Calculations with PBEsol in GPAW give the density of states near the Fermi level and formation energy of the 7 crystals of space group P3m1 that contain cobalt listed here. The mean atomic mass requires no calculation beyond the formula, so it is not a computed result.

```
crystal,mean atomic mass (u),DOS within 0.2 eV of the Fermi level (states/eV per atom),formation energy (eV/atom)
In4Co3Au,104,0.87,0.266
Nb2CoCuSn2,91,0.80,-0.124
AlCoRh,63,0.88,-0.248
Al2GaCo2,48,0.80,-0.398
In4CoCu3,89,0.71,0.289
CoNi3PtGe,84,1.27,-0.108
CoNiSbI,92,0.78,0.025
```

Of the crystals in the table, In4CoCu3 has the highest formation energy at 0.289 eV/atom, and Al2GaCo2 has the lowest, at −0.398 eV/atom. Crystals with a higher formation energy tend to have a higher mean atomic mass as well. The trend does not hold everywhere. Compared with CoNiSbI, In4CoCu3 has a higher formation energy (0.289 eV/atom against 0.025 eV/atom), but its mean atomic mass is lower (89 u against 92 u).